Calculations with PBE in the unnamed code supply the density and volume per atom of the 17 crystals of space group P4mm that contain nitrogen shown below. The mean atomic mass given in the table is determined by the composition alone and does not derive from the calculations.

| crystal | density (g/cm³) | volume per atom (Å³) | mean atomic mass (u) |
|---|---|---|---|
| La3N | 4.84 | 37.0 | 107.68 |
| Ca3Si2N | 1.79 | 29.4 | 31.74 |
| Rb3Sc2N3 | 3.15 | 25.6 | 48.54 |
| Mg2Ge2N | 3.13 | 22.1 | 41.58 |
| Ge4N | 5.65 | 17.9 | 60.91 |
| CsVCoN3 | 4.60 | 17.1 | 47.47 |
| Sc3BN2 | 2.88 | 16.7 | 28.95 |
| MnW2BiN | 13.03 | 16.4 | 129.12 |
| LuScN2 | 6.46 | 15.9 | 61.98 |
| LuSc2N3 | 5.50 | 15.4 | 51.15 |
| GaN | 4.65 | 14.9 | 41.87 |
| MgSi3N | 2.84 | 14.3 | 24.51 |
| Al3RuN | 4.61 | 14.1 | 39.20 |
| Be3W2N | 8.58 | 13.2 | 68.12 |
| Sc2GaN3 | 4.32 | 12.9 | 33.61 |
| Hf2TaN3 | 12.55 | 12.8 | 96.66 |
| Si3N2 | 3.08 | 12.1 | 22.45 |

No clear relation between the density and the volume per atom can be discerned in this table. For a crystal, the density is the ratio of the mean atomic mass to the volume per atom. A mass in u divided by a volume in Å³, times 1.6605, gives the density in g/cm³. The volume per atom ranges from 12.1 Å³ for Si3N2 to 37.0 Å³ for La3N.